For 9 crystals that contain carbon, we collect here the elastic constant C33, elastic constant C11 and maximum zone-centre phonon frequency without LO shift as obtained from MACE-MPA-0 calculations carried out in MACE. Unlike the other columns, the mean atomic mass is fixed by the formula and needs no calculation.

| crystal | structure | C33 (GPa) | C11 (GPa) | mean atomic mass (u) | max. phonon at Γ, no LO shift (cm⁻¹) |
|---|---|---|---|---|---|
| Al2CS | P3m1 | 185.64 | 234.5 | 24.51 | 705.48 |
| TaGaGeC | P3m1 | 126.41 | 116.2 | 83.83 | 469.06 |
| TaV4CN4 | P3m1 | 536.90 | 457.6 | 45.28 | 484.28 |
| ZrTa2SiC2 | P-3m1 | 268.23 | 338.7 | 84.21 | 497.59 |
| Ti2FeSnC | P4/mmm | 346.80 | 295.8 | 56.46 | 651.58 |
| Si3Sn2C3 | P3m1 | 182.96 | 146.9 | 44.71 | 840.87 |
| TaNbC2 | P-3m1 | 622.77 | 490.4 | 74.47 | 585.29 |
| ZrNbWC3 | P3m1 | 533.99 | 525.2 | 67.33 | 588.45 |
| In4C3 | R-3m | 51.36 | 121.7 | 70.76 | 350.30 |

Among these crystals, TaNbC2 has the highest elastic constant C33, at 622.77 GPa, while In4C3 has the lowest, at 51.36 GPa. Crystals with a higher elastic constant C11 tend to have a higher elastic constant C33 as well. An example of an exception is provided by ZrTa2SiC2 and Ti2FeSnC. The elastic constant C11 is higher for ZrTa2SiC2 (338.7 GPa) than for Ti2FeSnC (295.8 GPa), but the elastic constant C33 is lower for ZrTa2SiC2, at 268.23 GPa against 346.80 GPa.